This table collects substitution energy and maximum gap near the Fermi level for 6 tungsten-doped crystals, each calculated with PBEsol in VASP 6.6.1.

```
crystal   crystal structure                            defect  substitution energy (eV)  max. gap near the Fermi level (eV)
Cs2ReCl6              Fm-3m         W-doped, cell of 36 atoms                     -0.71                                0.74
KNbO3                   R3m         W-doped, cell of 35 atoms                      1.94                                1.53
Ta2O5                  Cmmm         W-doped, cell of 28 atoms                      3.15                                1.90
MoS2                      –  W-doped, sheet, cell of 36 atoms                      0.19                                1.79
MnMoO4                 P2/c         W-doped, cell of 24 atoms                     -0.55                                0.50
MgNb2O6             P-42_1m         W-doped, cell of 36 atoms                      2.73                                2.29
```

At the top of the range in substitution energy stands W-doped Ta2O5 with 3.15 eV. At the bottom stands W-doped Cs2ReCl6 with -0.71 eV. As a rule, the entries with a larger maximum gap near the Fermi level are also those with a higher substitution energy. The trend does not hold for W-doped Cs2ReCl6 and W-doped MnMoO4. Although the maximum gap near the Fermi level of W-doped Cs2ReCl6 is larger (0.74 eV versus 0.50 eV), its substitution energy is lower (-0.71 eV versus -0.55 eV). Defect energies here are for neutral defects, with atoms exchanged with the pure elements.